**Distance to the site's neighbours and change in volume per atom computed for point defects in crystals that contain magnesium**

For 21 point defects in crystals that contain magnesium, distance to the site's neighbours and change in volume per atom were computed at the MACE-MPA-0+D3(BJ) level with MACE, as listed below.

```json
[
  {"crystal": "Mg2SeS", "crystal structure": "P3m1", "defect": "As-doped, cell of 32 atoms", "mean distance to neighbours (Å)": 2.541, "change in volume (%)": 1.616},
  {"crystal": "Mg2VBr6", "crystal structure": "P-31m", "defect": "16.7% Se", "mean distance to neighbours (Å)": 2.528, "change in volume (%)": -1.133},
  {"crystal": "Mg2VO3", "crystal structure": "Immm", "defect": "S-doped, cell of 36 atoms", "mean distance to neighbours (Å)": 2.349, "change in volume (%)": 3.720},
  {"crystal": "MgH2", "crystal structure": "rutile", "defect": "Ga-doped, cell of 48 atoms", "mean distance to neighbours (Å)": 1.815, "change in volume (%)": -0.710},
  {"crystal": "MgSe2O5", "crystal structure": "Pbcn", "defect": "In-doped, cell of 32 atoms", "mean distance to neighbours (Å)": 2.065, "change in volume (%)": 2.513},
  {"crystal": "MgZnO2", "crystal structure": "P3m1", "defect": "Y-doped, cell of 36 atoms", "mean distance to neighbours (Å)": 2.183, "change in volume (%)": 3.108},
  {"crystal": "MgCdSe2", "crystal structure": "I-42d", "defect": "Sb-doped, cell of 32 atoms", "mean distance to neighbours (Å)": 2.716, "change in volume (%)": 1.735},
  {"crystal": "MgGa2O4", "crystal structure": "spinel", "defect": "Bi-doped, cell of 28 atoms", "mean distance to neighbours (Å)": 2.194, "change in volume (%)": 5.330},
  {"crystal": "Mg2Zn2SiGeS8", "crystal structure": "C2/m", "defect": "Ga-doped, cell of 56 atoms", "mean distance to neighbours (Å)": 2.464, "change in volume (%)": 0.015},
  {"crystal": "SrMg2N2", "crystal structure": "P-3m1", "defect": "C-doped, cell of 30 atoms", "mean distance to neighbours (Å)": 2.260, "change in volume (%)": 1.341},
  {"crystal": "RbMgH3", "crystal structure": "cubic perovskite", "defect": "Ba-doped, cell of 40 atoms", "mean distance to neighbours (Å)": 2.782, "change in volume (%)": -0.186},
  {"crystal": "Mg2ZnO3", "crystal structure": "P-3m1", "defect": "In-doped, cell of 24 atoms", "mean distance to neighbours (Å)": 2.191, "change in volume (%)": 4.415},
  {"crystal": "MgWO4", "crystal structure": "P2/c", "defect": "S-doped, cell of 24 atoms", "mean distance to neighbours (Å)": 2.230, "change in volume (%)": 6.071},
  {"crystal": "LiMgP", "crystal structure": "P-62m", "defect": "11.1% Te", "mean distance to neighbours (Å)": 2.833, "change in volume (%)": 4.069},
  {"crystal": "MgZnHg2S4", "crystal structure": "Pmm2", "defect": "12.5% As", "mean distance to neighbours (Å)": 2.595, "change in volume (%)": 1.802},
  {"crystal": "Mg2Si", "crystal structure": "antifluorite", "defect": "P-doped, cell of 24 atoms", "mean distance to neighbours (Å)": 2.715, "change in volume (%)": -1.269},
  {"crystal": "MgCd3O4", "crystal structure": "P-43m", "defect": "8.33% Y", "mean distance to neighbours (Å)": 2.161, "change in volume (%)": 1.065},
  {"crystal": "MgTe", "crystal structure": "I4/mmm", "defect": "Ga-doped, +1.5% biaxial strain in the (001) plane, cell of 32 atoms", "mean distance to neighbours (Å)": 2.935, "change in volume (%)": -0.131},
  {"crystal": "MgZnW2O8", "crystal structure": "P2", "defect": "Nb-doped, cell of 24 atoms", "mean distance to neighbours (Å)": 2.045, "change in volume (%)": 0.508},
  {"crystal": "MgZnSe2", "crystal structure": "R3m", "defect": "Ga-doped, cell of 28 atoms", "mean distance to neighbours (Å)": 2.446, "change in volume (%)": -1.828},
  {"crystal": "MgIn4CdO8", "crystal structure": "F-43m", "defect": "6.25% F", "mean distance to neighbours (Å)": 2.372, "change in volume (%)": 1.354}
]
```

The change in volume per atom is largest for S-doped MgWO4 at 6.071 % and smallest for Ga-doped MgZnSe2 at -1.828 %. The change in volume per atom and the distance to the site's neighbours do not follow each other in any clear way here. 9 entries contain oxygen. Their change in volume per atom averages 3.120 %, compared with 0.443 % for the others.